Table of distance to the site's neighbours and change in volume per atom for point defects in crystals that contain silver

For this exercise we computed the distance to the site's neighbours and change in volume per atom of 9 point defects in crystals that contain silver with PET-OMat-S, using UPET, and collected the results in the following table.

```
crystal     crystal structure                      defect  mean distance to neighbours (Å)  change in volume (%)
Ba2AgSi3                 Fddd  Ga-doped, cell of 24 atoms                             2.51                  0.91
In2Ag                  I4/mcm                    12.5% Cd                             3.05                  1.32
Ag4SeS                   Amm2  Sb-doped, cell of 24 atoms                             2.74                  1.73
Ag2O                CdI2 type  Pb-doped, cell of 27 atoms                             2.19                  2.82
Ag5HgSn2                   Pm                      10% Pb                             3.22                  5.17
Cs3K2AgSb2               R-3m  Au-doped, cell of 32 atoms                             2.71                 -0.36
AlAgTe2                    Pm  Cd-doped, cell of 32 atoms                             2.97                  0.76
GaFe2AgTe4              I-42m  Cu-doped, cell of 32 atoms                             2.61                 -0.72
MgZnAg6                P4/mmm  Cd-doped, cell of 32 atoms                             2.96                  0.42
```

As for the distance to the site's neighbours, the two ends of the range are marked by Ag5HgSn2 with 10% Pb with 3.22 Å and by Pb-doped Ag2O with 2.19 Å. For this set of crystals, the change in volume per atom neither rises nor falls in any recognisable way with the distance to the site's neighbours.